### Table of density of states near the Fermi level and surface energy: films that contain gallium

The table below gives the density of states near the Fermi level and surface energy of 19 films that contain gallium. All values were calculated with PBE in CP2K 2026.2.

```
crystal,crystal structure,film,DOS within 0.2 eV of the Fermi level (states/eV per atom),surface energy (J/m²)
Ti2AlGa(110),Pmmm,6.9 Å,1.167,1.61
ScGa(110),CsCl type,4.7 Å,1.046,1.16
LaGa2(11-20),P6/mmm,10.7 Å,0.837,1.18
GaCo(110),CsCl type,8.2 Å,0.802,1.44
Sc2Ta2GaAs(110),F222,6.8 Å,0.749,1.80
Ga4Ni3(001),C2/m,4.6 Å,0.688,1.02
MnGaNi2(100),I4/mmm,3.8 Å,0.587,1.70
GaAlAs2(110),P4/mmm,10.7 Å,0.520,0.33
TaGa3(100),I4/mmm,7.7 Å,0.484,1.40
NaLaGa8(010),C2/m,6.6 Å,0.459,0.63
TaNbGa6(010),C2/m,9.6 Å,0.458,1.39
GaSn(10-10),NiAs type,11.5 Å,0.422,0.43
GaAuAsP(11-20),R3m,3.9 Å,0.421,0.46
ZnGa8Pt(010),C222,11.5 Å,0.387,0.59
Ga3Ni2(0001),P-3m1,9.8 Å,0.381,1.34
GaHg(001),P2_13,5.7 Å,0.378,0.16
GaPt(001),P2_13,9.9 Å,0.321,1.00
GaSe(10-10),NiAs type,9.9 Å,0.306,0.29
GaInTe2(11-20),R-3m,6.4 Å,0.274,0.27
```

In most cases, the crystals with a higher density of states near the Fermi level are also those with a higher surface energy. One exception is GaAlAs2(110). Its density of states near the Fermi level is higher than that of Ga3Ni2(0001) (0.520 states/eV per atom against 0.381 states/eV per atom), and still its surface energy, at 0.33 J/m², is lower than that of Ga3Ni2(0001), at 1.34 J/m². Likewise, ScGa(110) does not follow the tendency when set beside MnGaNi2(100). Although ScGa(110) has a higher density of states near the Fermi level than MnGaNi2(100) (1.046 states/eV per atom and 0.587 states/eV per atom), its surface energy is lower, at 1.16 J/m² against 1.70 J/m² for MnGaNi2(100). ZnGa8Pt(010) and Ga3Ni2(0001) have nearly the same density of states near the Fermi level (0.387 states/eV per atom and 0.381 states/eV per atom) but clearly different surface energy (0.59 J/m² and 1.34 J/m²). The density of states near the Fermi level ranges from 0.274 states/eV per atom for GaInTe2(11-20) to 1.167 states/eV per atom for Ti2AlGa(110).